We calculate the net spin moment per atom outside the frozen 4f shells, lattice parameter a and formation energy of 10 crystals of space group Im-3m that contain cobalt with PBE, running VASP 6.6.1, and collect the results in this table. The calculations do not produce the mean atomic mass. We compute it from the formula.

```
crystal,"net moment per atom, without frozen 4f (μB)",a (Å),formation energy (eV/atom),mean atomic mass (u)
Dy4CoRh6Si6,0.03,8.28,-0.936,87.9
Tb4Ga12Co,0.00,8.60,-0.560,90.1
Pr4Ga12Co,0.00,8.81,-0.540,85.8
Pr4Ga6In6Co,0.00,9.19,-0.464,101.8
Dy3Co6Si2,0.37,8.71,-0.463,81.6
Tb3Co6Ge2,0.36,8.82,-0.367,88.7
Dy3Ga2Co6,0.41,8.87,-0.328,89.1
Dy3In2Co6,0.39,9.14,-0.145,97.3
Tm3Co6Hg2,0.56,9.11,-0.064,114.7
Nd6Mg4Co12Pd,0.45,9.35,0.005,77.2
```

As a rule, though not without exceptions, the net spin moment per atom outside the frozen 4f shells is larger where the formation energy is higher. Pr4Ga12Co and Dy4CoRh6Si6 run against this tendency: Pr4Ga12Co has the higher formation energy (-0.540 eV/atom against -0.936 eV/atom), yet its net spin moment per atom outside the frozen 4f shells is smaller (0.00 μB against 0.03 μB).